The table lists the calculated Young's modulus, mean nearest-neighbour distance and elastic constant C12 of 7 crystals of space group P3m1 that contain carbon, obtained with PBE in GPAW.

```
crystal  Young's modulus (GPa)  mean nearest-neighbour distance (Å)  C12 (GPa)
Al2CS                      142                                 2.05         63
HfMoC                      161                                 2.19        138
ZrWC                       218                                 2.20        142
SiPbC2                     228                                 2.03         73
TaSiC2                     258                                 1.97        115
WSiC2                      284                                 1.95        129
Si3GeC4                    404                                 1.91        102
```

In general, the mean nearest-neighbour distance is smaller for crystals whose Young's modulus is higher. ZrWC runs against this tendency: its Young's modulus is higher than that of Al2CS (218 GPa vs. 142 GPa), but its mean nearest-neighbour distance is larger (2.20 Å vs. 2.05 Å). The mean nearest-neighbour distance is largest for ZrWC (2.20 Å) and smallest for Si3GeC4 (1.91 Å).